This table holds calculated mean nearest-neighbour distance and band gap for 9 crystals that contain oxygen. The method is PBEsol, and the program is GPAW. The column with the mean atomic mass needs no calculation. The formula fixes it.

| crystal | structure | mean nearest-neighbour distance (Å) | band gap (eV) | mean atomic mass (u) |
|---|---|---|---|---|
| CuPb2TeO6 | Fm-3m | 2.121 | 0.00 | 70 |
| Ba3Hf2TiO9 | P4/mmm | 2.197 | 1.84 | 64 |
| CaZr2SnO6 | P4/mmm | 2.213 | 2.67 | 44 |
| VAl2BiO6 | R3 | 1.941 | 0.00 | 41 |
| LuScTi2O7 | C2 | 1.884 | 3.67 | 39 |
| MgZn3O4 | Pm-3m | 2.127 | 1.15 | 36 |
| MnO | rock salt | 2.181 | 0.00 | 35 |
| TiGeO4 | Pmc2_1 | 1.824 | 2.73 | 31 |
| Sc2ZnSiO6 | P-6m2 | 1.869 | 0.62 | 28 |

Mean band gap: 2.75 eV for the 3 crystals that contain titanium, 0.74 eV for all others. In this table the band gap and the mean nearest-neighbour distance show no clear relation.

Calculated with PBEsol, band gaps are usually below the measured ones.